**Gap between filled and empty levels and maximum atomic spin moment of point defects in crystals that contain nitrogen**

Here you will find calculated values of the gap between filled and empty levels and maximum atomic spin moment for 6 point defects in crystals that contain nitrogen. The calculations were done with PBE+D3(BJ) in SIESTA. All crystal structures in this set come from an earlier relaxation with PBEsol.

| crystal | crystal structure | defect | gap between filled and empty levels (eV) | max. spin moment of an atom (μB) |
|---|---|---|---|---|
| AlGa2N3 | Cm | Ga vacancy (site 1 of 4), cell of 23 atoms | 0.00 | 0.6 |
| GaN | wurtzite | Ga vacancy, cell of 35 atoms | 0.15 | 0.6 |
| AlGa5N6 | Cm | Ga vacancy (site 4 of 5), cell of 35 atoms | 0.12 | 0.6 |
| GaAlN2 | P-4m2 | N interstitial, cell of 33 atoms | 0.94 | 0.5 |
| SiGe5N8 | Pm | N vacancy (site 2 of 8), cell of 27 atoms | 0.12 | 0.3 |
| AlB2N3 | I-4m2 | Cd-doped, cell of 30 atoms | 0.00 | 0.1 |

Comparing the gap between filled and empty levels with the maximum atomic spin moment across the table, no clear pattern appears.